Crystals of space group R-3m: electron–phonon coupling constant and product of resistivity and mean free path

I ran r2SCAN calculations in the unnamed code on 10 crystals of space group R-3m to get their electron–phonon coupling constant and product of resistivity and mean free path. The table gives the results.

```
crystal  electron–phonon coupling λ  resistivity × mean free path (×10⁻¹⁶ Ω m²)
V2AlC                          0.69                                        9.49
TiVC2                          0.58                                       10.28
LaHfN2                         0.55                                       13.77
IrRu                           0.55                                        4.00
ScZrN2                         0.51                                       10.43
YHfN2                          0.44                                       11.87
ScHfN2                         0.44                                       10.44
Hf2GaC                         0.32                                       16.85
Hf2AlC                         0.28                                       18.70
HfTiC2                         0.22                                       25.34
```

V2AlC has the largest electron–phonon coupling constant in the table, 0.69, and HfTiC2 the smallest, 0.22. There is a tendency for the electron–phonon coupling constant to be smaller in crystals whose product of resistivity and mean free path is larger, but it does not hold for every pair. Compare LaHfN2 with ScHfN2: the first has the larger product of resistivity and mean free path (13.77 ×10⁻¹⁶ Ω m² against 10.44 ×10⁻¹⁶ Ω m²) and still the larger electron–phonon coupling constant (0.55 against 0.44). Mean electron–phonon coupling constant: 0.38 over the 6 crystals that contain hafnium, 0.58 over the rest.